**Band gaps for a set of crystals of space group R-3m that contain bismuth**

We report the band gaps of 8 crystals of space group R-3m that contain bismuth, calculated at the HSE06 level with VASP. The geometries used here come from earlier relaxations with PBEsol. The mean atomic mass comes from the formula alone and needs no calculation.

| crystal | band gap (eV) | mean atomic mass (u) |
|---|---|---|
| NaBiS2 | 2.159 | 74.0 |
| TlBiS2 | 0.666 | 119.4 |
| NaBiSe2 | 1.725 | 97.5 |
| Bi4Te2Se | 0.171 | 167.2 |
| TaBiTe4 | 0.000 | 150.1 |
| AgBiS2 | 1.808 | 95.2 |
| Bi | 0.000 | 209.0 |
| Na6BiP | 0.507 | 47.2 |

On average, the band gap is 1.544 eV for the 3 crystals that contain sulfur and 0.481 eV for the others. Crystals with a larger band gap tend to have a lower mean atomic mass. The trend does not hold for NaBiSe2 and Na6BiP. Although NaBiSe2 has the larger band gap (1.725 eV versus 0.507 eV), its mean atomic mass of 97.5 u is higher than the 47.2 u of Na6BiP.